Listed below are the substitution energy and density of states near the Fermi level of 12 point defects in crystals that contain arsenic. All values were obtained from calculations with LDA in CP2K 2026.2.

| crystal | crystal structure | defect | substitution energy (eV) | DOS within 0.4 eV of the Fermi level (states/eV per atom) |
|---|---|---|---|---|
| Ga3As2N | P3m1 | Ge-doped, cell of 24 atoms | 0.952 | 0.136 |
| AlGaBiAs | R3m | Cd-doped, cell of 28 atoms | 0.589 | 0.116 |
| Al3Ga4BAs4N4 | P3m1 | Se-doped, cell of 32 atoms | -0.790 | 0.102 |
| In3AsPN | P3m1 | S-doped, cell of 24 atoms | -0.943 | 0.122 |
| Sb2AsS2 | C2/m | Te-doped, cell of 30 atoms | 0.146 | 0.108 |
| Ga2InSb2As | P3m1 | Sn-doped, cell of 24 atoms | 0.443 | 0.119 |
| CuAsS | Pnma | Br-doped, cell of 24 atoms | 0.679 | 0.183 |
| InAs | rock salt | Ge-doped, cell of 32 atoms | 0.602 | 0.527 |
| GaIn2SbAs2 | P3m1 | Hg-doped, cell of 24 atoms | 0.663 | 0.140 |
| Ga3Sb2As | P3m1 | Mg-doped, cell of 24 atoms | -0.181 | 0.142 |
| Y2AsBr3 | P4/mmm | Se-doped, cell of 24 atoms | -1.792 | 0.208 |
| As4P | Cm | Ge-doped, cell of 30 atoms | 0.029 | 0.160 |

Within this table, the density of states near the Fermi level gives no clear indication of the substitution energy. Of the crystals listed, Ge-doped InAs has the highest density of states near the Fermi level, at 0.527 states/eV per atom, and Se-doped Al3Ga4BAs4N4 the lowest, at 0.102 states/eV per atom.